We start from a table of 14 films that contain mercury. The columns give the electron affinity, surface energy and ionisation energy, which were obtained from PBE calculations run in VASP.

| crystal | crystal structure | film | electron affinity (eV) | surface energy (J/m²) | ionisation energy (eV) |
|---|---|---|---|---|---|
| Na2HgO2(100) | I4/mmm | 6.9 Å | 2.3 | 0.51 | 3.196 |
| HgGeAsN(11-20) | P3m1 | 5.8 Å | 4.7 | 0.35 | 4.795 |
| HgTe(10-10) | P3_221 | 9.6 Å | 4.1 | 0.29 | 4.829 |
| MgHg2SeS2(11-20) | P3m1 | 6.4 Å | 4.4 | 0.28 | 5.753 |
| Cd3HgSe2S2(010) | Cm | 10.8 Å | 4.5 | 0.22 | 5.684 |
| Zn2Hg2SeS3(11-20) | P3m1 | 6.1 Å | 4.3 | 0.22 | 5.933 |
| Mg2Zn2HgTe5(11-20) | R3m | 9.0 Å | 3.9 | 0.21 | 5.405 |
| Cd2HgTe3(100) | I-4m2 | 7.1 Å | 4.0 | 0.19 | 5.168 |
| ZnHg2Te2Se(100) | I-4m2 | 6.7 Å | 4.3 | 0.17 | 5.084 |
| HgCdTe2(11-20) | R3m | 7.1 Å | 4.1 | 0.17 | 5.118 |
| ZnHg2SeS2(11-20) | P3m1 | 6.2 Å | 4.5 | 0.17 | 5.680 |
| MgHg2Te2Se(100) | I-4m2 | 9.2 Å | 4.5 | 0.16 | 5.326 |
| HgZnTe2(11-20) | R3m | 6.8 Å | 4.1 | 0.16 | 5.129 |
| Cs2HgO2(110) | I4/mmm | 6.4 Å | 1.4 | 0.09 | 3.463 |

The highest surface energy in the table belongs to Na2HgO2(100) (0.51 J/m²). The lowest belongs to Cs2HgO2(110) (0.09 J/m²). In this set of crystals, knowing the surface energy tells us little about the electron affinity.